### Formation energy, net spin moment per atom and volume per atom of crystals of three elements

PBE calculations in VASP 6.6.1 supplied the formation energy, net spin moment per atom and volume per atom of the 10 crystals of three elements in the following table. Mean atomic masses were obtained from the formulae rather than computed.

```
crystal,structure,mean atomic mass (u),formation energy (eV/atom),net moment per atom (μB),volume per atom (Å³)
Y2FeSi2,C2/m,57.97,-0.721,0.000,18.93
ScCoB4,Pbam,24.52,-0.642,0.000,8.65
La7Mn2Zn,P4/mbm,114.76,0.075,0.000,30.21
ScNi2Si3,I4/mmm,41.10,-0.666,0.000,14.26
MnAl12Pb16,Cm,127.38,0.194,0.110,26.15
Cr3Ni20B6,Fm-3m,48.09,-0.218,0.124,9.87
MnInCu2,Heusler,74.21,0.067,0.935,14.95
MnZnPd2,Pmmm,83.29,-0.394,1.101,14.74
FeCoNi2,F-43m,58.04,0.029,1.395,11.20
MnFe3Pd4,I4/mmm,81.02,-0.063,1.747,14.09
```

The formation energy and the mean atomic mass broadly go together: crystals whose formation energy is higher mostly have a higher mean atomic mass. The tendency fails for FeCoNi2 relative to MnZnPd2: the formation energy is higher for FeCoNi2 (0.029 eV/atom, as against -0.394 eV/atom), whereas the mean atomic mass is lower (58.04 u, as against 83.29 u). The highest formation energy belongs to MnAl12Pb16 (0.194 eV/atom) and the lowest to Y2FeSi2 (-0.721 eV/atom). For the 5 crystals that contain manganese, the mean formation energy comes to -0.024 eV/atom. The remaining crystals average -0.444 eV/atom.